# Band gap and formation energy in crystals of space group P1 that contain carbon

For 7 crystals of space group P1 that contain carbon I give here the band gap and formation energy. The values come from my own calculations with PBEsol, run in VASP 6.6.1. The mean atomic mass in the table is not a result of the calculations. It follows directly from the formula.

| crystal | mean atomic mass (u) | band gap (eV) | formation energy (eV/atom) |
|---|---|---|---|
| Li3Mg2AgC4O12 | 19 | 3.0 | -1.85 |
| Si10Ge5C | 41 | 0.0 | 0.11 |
| Si3Ge2Sn2PbC4 | 60 | 0.0 | 0.62 |
| Si3Sn3C4 | 49 | 0.0 | 0.57 |
| ZrHf3SiCN2 | 87 | 0.0 | -1.24 |
| SiGeC2O8 | 21 | 4.7 | -1.61 |
| Si3Ge2SnPb2C4 | 68 | 0.0 | 0.63 |

A higher formation energy mostly goes with a smaller band gap in this table. Compare SiGeC2O8 and Li3Mg2AgC4O12. Although the formation energy of SiGeC2O8 (-1.61 eV/atom) is higher than that of Li3Mg2AgC4O12 (-1.85 eV/atom), the band gap of SiGeC2O8 (4.7 eV) is larger than that of Li3Mg2AgC4O12 (3.0 eV). Of the crystals listed, Si3Ge2SnPb2C4 has the highest formation energy, 0.63 eV/atom, and Li3Mg2AgC4O12 the lowest, -1.85 eV/atom. A mean formation energy of 0.61 eV/atom for the 3 crystals that contain tin stands against a mean of -1.15 eV/atom for all others.